# Data set: crystals that contain titanium and their densities of states near the Fermi level

This exercise uses calculated data for 9 crystals that contain titanium. The table gives densities of states near the Fermi level, obtained with PBE+D2 in Quantum ESPRESSO. The crystal structures were relaxed beforehand with PBE. The mean atomic masses require no calculation. They are taken from the formulas.

| crystal | structure | mean atomic mass (u) | DOS within 0.2 eV of the Fermi level (states/eV per atom) |
|---|---|---|---|
| TiMoH | Cm | 48.27 | 0.75 |
| TiAlMo6 | Pm-3 | 81.32 | 0.72 |
| TiNbRu2 | Pmma | 85.73 | 0.66 |
| Ti2MnFe | P4/mmm | 51.63 | 0.62 |
| TiMo7 | P2/m | 89.94 | 0.55 |
| TiAlCo2 | P4/mmm | 48.18 | 0.55 |
| TiNbCN | R3m | 41.70 | 0.35 |
| TiMoN2 | P-6m2 | 42.96 | 0.34 |
| TiSi | Pnma | 37.98 | 0.31 |

Next we compare the mean atomic mass with the density of states near the Fermi level. Crystals with a higher mean atomic mass mostly have a higher density of states near the Fermi level as well. TiMo7 and TiMoH run against this tendency. Although TiMo7 has the higher mean atomic mass (89.94 u, compared with 48.27 u for TiMoH), its density of states near the Fermi level of 0.55 states/eV per atom is lower than the 0.75 states/eV per atom of TiMoH. Two crystals can match in the mean atomic mass and still differ in the density of states near the Fermi level. For TiMoH and TiAlCo2 the mean atomic masses are 48.27 u and 48.18 u. The densities of states near the Fermi level are 0.75 states/eV per atom and 0.55 states/eV per atom. For TiMoH the density of states near the Fermi level is 0.75 states/eV per atom, the highest value in the table. For TiSi it is 0.31 states/eV per atom, the lowest value.